Using PBEsol in SIESTA 5.4.2, we calculated the band gaps of 10 crystals of space group Pmm2, and the results are listed below. The structures used here had been relaxed beforehand with a different method, LDA. Unlike the other columns, the mean atomic mass comes straight from the formula rather than from the calculations.

```
crystal	band gap (eV)	mean atomic mass (u)
Zr3HfO8	4.02	48
Zr3SiO8	2.87	36
ZrHf2TiO8	2.35	52
Zr3GeO8	2.10	40
ZrHf2GeO8	1.16	54
ZrNbSiGe	0.00	71
ZrVSiGe	0.00	61
ZrHfSiGe	0.00	93
ZrHf2NbO8	0.00	56
Zr3NbO8	0.00	41
```

On average, the band gap is 0.00 eV for the 3 crystals that contain niobium, and 1.79 eV for the others. Crystals with a higher mean atomic mass tend to have a smaller band gap, though there are exceptions. Exceptions exist. Take ZrHf2GeO8: its mean atomic mass, 54 u, is higher than that of Zr3NbO8, 41 u. Yet its band gap, 1.16 eV, is larger than that of Zr3NbO8, 0.00 eV.